# Calculated minimum direct gaps for crystals of space group R3m

The following table gives the minimum direct gaps of 9 crystals of space group R3m. The values are results of G0W0@PBE calculations carried out in VASP 6.6.1. Before these calculations, all structures were relaxed with PBEsol. The mean atomic mass is fixed by the composition and is not an outcome of the calculations.

| crystal | mean atomic mass (u) | minimum direct gap (eV) |
|---|---|---|
| Cd2SeS | 84 | 1.4 |
| TaCu3Se3S | 80 | 2.6 |
| Ca2TeSe | 72 | 3.9 |
| GaInP2 | 62 | 1.5 |
| AgAsO3 | 46 | 1.8 |
| InBN2 | 38 | 1.6 |
| Ga2O3 | 37 | 3.5 |
| GaBN2 | 27 | 4.8 |
| AlBN2 | 16 | 5.5 |

Of the crystals in the table, AlBN2 has the largest minimum direct gap, at 5.5 eV, and Cd2SeS the smallest, at 1.4 eV. The minimum direct gap and the mean atomic mass broadly run against each other: crystals whose minimum direct gap is larger mostly have a lower mean atomic mass. An exception is Ca2TeSe: its minimum direct gap is larger than that of InBN2 (3.9 eV against 1.6 eV), yet its mean atomic mass is higher (72 u against 38 u). Another exception is found for TaCu3Se3S and GaInP2. The minimum direct gap of TaCu3Se3S (2.6 eV) is larger than that of GaInP2 (1.5 eV), whereas the mean atomic mass of TaCu3Se3S, at 80 u, is higher than the 62 u obtained for GaInP2. For the 3 crystals that contain boron, the mean minimum direct gap comes to 4.0 eV. The remaining crystals average 2.5 eV. Each step down the group gives a lower value of minimum direct gap: AlBN2 5.5 eV, GaBN2 4.8 eV, InBN2 1.6 eV.